## Electron affinity and mean nearest-neighbour distance of films with (110) faces

This page collects calculated values of electron affinity and mean nearest-neighbour distance for 11 films with (110) faces. All calculations were carried out in the unnamed code with r2SCAN.

| crystal | crystal structure | film | electron affinity (eV) | mean nearest-neighbour distance (Å) |
|---|---|---|---|---|
| KCl(110) | – | 11 Å, K at the surface | 0.96 | 3.089 |
| CuI(110) | zinc blende | 10.5 Å | 2.79 | 2.553 |
| SrF2(110) | fluorite | 6.1 Å | 0.55 | 2.445 |
| LiCl(110) | rock salt | 3.6 Å | 1.35 | 2.295 |
| Sc4InN5(110) | I4/mmm | 4.5 Å | 2.36 | 2.146 |
| Sr2SnO4(110) | Cmce | 10.4 Å | 2.56 | 2.139 |
| Sc3In2N5(110) | C2/m | 9.1 Å | 3.10 | 2.119 |
| NbN(110) | I4_1md | 5.1 Å | 2.70 | 2.115 |
| ScN(110) | zinc blende | 6.8 Å | 1.85 | 2.035 |
| GaN(110) | zinc blende | 8.0 Å | 4.02 | 1.899 |
| SnSiO4(110) | C222_1 | 5.1 Å | 5.21 | 1.696 |

The largest electron affinity in the table belongs to SnSiO4(110) (5.21 eV), and the smallest to SrF2(110) (0.55 eV). In general, the mean nearest-neighbour distance falls as the electron affinity rises, though not in every case. The trend does not hold for CuI(110) and ScN(110). Although the electron affinity of CuI(110) is larger (2.79 eV compared with 1.85 eV), its mean nearest-neighbour distance of 2.553 Å is larger than the 2.035 Å of ScN(110).